Calculated values of formation energy, net spin moment per atom and volume per atom are given for 11 crystals of space group R-3m. All calculations were carried out in VASP 6.6.1 at the PBEsol level.

\begin{tabular}{lrrr}
\hline
crystal & formation energy (eV/atom) & net moment per atom (μB) & volume per atom (Å³) \\
\hline
MnAl2CoPt4 & -0.5536 & 0.7 & 13.95 \\
Gd2SeS & -2.0793 & 0.0 & 22.42 \\
Mn3Fe2Co3 & 0.1071 & 1.8 & 10.83 \\
KGdTe2 & -1.3950 & 1.8 & 34.95 \\
BaMn4O8 & -2.0182 & 0.8 & 13.21 \\
Fe6SiSn & -0.1537 & 1.3 & 11.71 \\
Ba3Mn2Se8 & -1.0299 & 0.3 & 27.37 \\
HoScSb2 & -0.9410 & 0.9 & 26.56 \\
CrAgS2 & -0.4844 & 0.0 & 18.54 \\
Al3Co2 & -0.2254 & 0.2 & 12.75 \\
Fe6Si & -0.2156 & 1.7 & 10.74 \\
\hline
\end{tabular}

The formation energy ranges from -2.0793 eV/atom for Gd2SeS to 0.1071 eV/atom for Mn3Fe2Co3. For most crystals in the table, a higher formation energy is accompanied by a smaller volume per atom. One deviation is found for HoScSb2 and BaMn4O8. The formation energy is -0.9410 eV/atom for HoScSb2 and -2.0182 eV/atom for BaMn4O8, while the volume per atom is 26.56 Å³ and 13.21 Å³, so the volume per atom of HoScSb2 is larger despite its higher formation energy.